Change in volume per atom, distance to the site's neighbours, maximum gap near the Fermi level and maximum atomic spin moment of carbon-doped crystals

For 7 carbon-doped crystals, the change in volume per atom, distance to the site's neighbours, maximum gap near the Fermi level and maximum atomic spin moment given below were obtained from PBEsol calculations performed in Quantum ESPRESSO 7.5.

```json
[
  {"crystal": "ZrSi2Ge3N8", "crystal structure": "R-3m", "defect": "C-doped, cell of 28 atoms", "change in volume (%)": 0.766, "mean distance to neighbours (Å)": 1.8579, "max. gap near the Fermi level (eV)": 0.21, "max. spin moment of an atom (μB)": 0.3},
  {"crystal": "ZnSiN2", "crystal structure": "R3m", "defect": "C-doped, −1.2% biaxial strain in the (0001) plane, cell of 28 atoms", "change in volume (%)": 0.622, "mean distance to neighbours (Å)": 1.7283, "max. gap near the Fermi level (eV)": 0.42, "max. spin moment of an atom (μB)": 0.2},
  {"crystal": "YScInN3", "crystal structure": "Cm", "defect": "C-doped, cell of 24 atoms", "change in volume (%)": 0.973, "mean distance to neighbours (Å)": 2.3479, "max. gap near the Fermi level (eV)": 0.59, "max. spin moment of an atom (μB)": 0.3},
  {"crystal": "Hf3Ge3N8", "crystal structure": "R3", "defect": "C-doped, cell of 28 atoms", "change in volume (%)": 1.457, "mean distance to neighbours (Å)": 2.0186, "max. gap near the Fermi level (eV)": 0.70, "max. spin moment of an atom (μB)": 0.5},
  {"crystal": "Ge3N4", "crystal structure": "I-43d", "defect": "C-doped, cell of 28 atoms", "change in volume (%)": 1.039, "mean distance to neighbours (Å)": 1.9018, "max. gap near the Fermi level (eV)": 0.76, "max. spin moment of an atom (μB)": 0.4},
  {"crystal": "LaBN2", "crystal structure": "P-1", "defect": "C-doped, cell of 24 atoms", "change in volume (%)": 0.798, "mean distance to neighbours (Å)": 1.5119, "max. gap near the Fermi level (eV)": 1.13, "max. spin moment of an atom (μB)": 0.2},
  {"crystal": "Si2GeN4", "crystal structure": "Cc", "defect": "C-doped, cell of 28 atoms", "change in volume (%)": 1.166, "mean distance to neighbours (Å)": 1.8510, "max. gap near the Fermi level (eV)": 1.73, "max. spin moment of an atom (μB)": 0.4}
]
```

For the majority of entries, a larger maximum atomic spin moment is accompanied by a larger change in volume per atom. The tendency does not hold for C-doped ZrSi2Ge3N8 relative to C-doped LaBN2: with 0.3 μB against 0.2 μB, C-doped ZrSi2Ge3N8 has the larger maximum atomic spin moment, but its change in volume per atom of 0.766 % is smaller than that of C-doped LaBN2, 0.798 %. C-doped Hf3Ge3N8 has the largest change in volume per atom in the table (1.457 %), and C-doped ZnSiN2 the smallest change in volume per atom (0.622 %). Averaged over the 4 crystals that contain germanium, the change in volume per atom is 1.107 %. For the remaining crystals, the mean is 0.798 %.